# Calculated shear modulus and elastic constant C33 of crystals of space group R3 that contain oxygen

The following table summarises the shear modulus and elastic constant C33 of 11 crystals of space group R3 that contain oxygen, each calculated with MACE-MPA-0+D3(BJ) as implemented in MACE 0.3.16.

<table>
<tr><th>crystal</th><th>shear modulus (GPa)</th><th>C33 (GPa)</th></tr>
<tr><td>MgZnSi2O6</td><td>99.4</td><td>320.8</td></tr>
<tr><td>MgZnSn2O6</td><td>63.9</td><td>227.9</td></tr>
<tr><td>LaScAl2O6</td><td>108.2</td><td>305.4</td></tr>
<tr><td>MgZn5O6</td><td>39.8</td><td>201.4</td></tr>
<tr><td>AlIn3O6</td><td>78.4</td><td>241.0</td></tr>
<tr><td>LaGaB2O6</td><td>30.5</td><td>137.7</td></tr>
<tr><td>MgZnGe2O6</td><td>79.2</td><td>265.8</td></tr>
<tr><td>Mg2SiSnO6</td><td>93.0</td><td>279.3</td></tr>
<tr><td>LaGaIn2O6</td><td>54.3</td><td>171.8</td></tr>
<tr><td>ZrPbBi2O6</td><td>18.0</td><td>65.8</td></tr>
<tr><td>NaLiTa2O6</td><td>79.1</td><td>227.2</td></tr>
</table>

The elastic constant C33 is highest for MgZnSi2O6 (320.8 GPa) and lowest for ZrPbBi2O6 (65.8 GPa). Looking down the table, one sees that the elastic constant C33 mostly follows the shear modulus: crystals with a higher shear modulus usually have a higher elastic constant C33. LaScAl2O6 is an exception to this trend: its shear modulus is higher than that of MgZnSi2O6 (108.2 GPa against 99.4 GPa), yet its elastic constant C33 is lower (305.4 GPa against 320.8 GPa).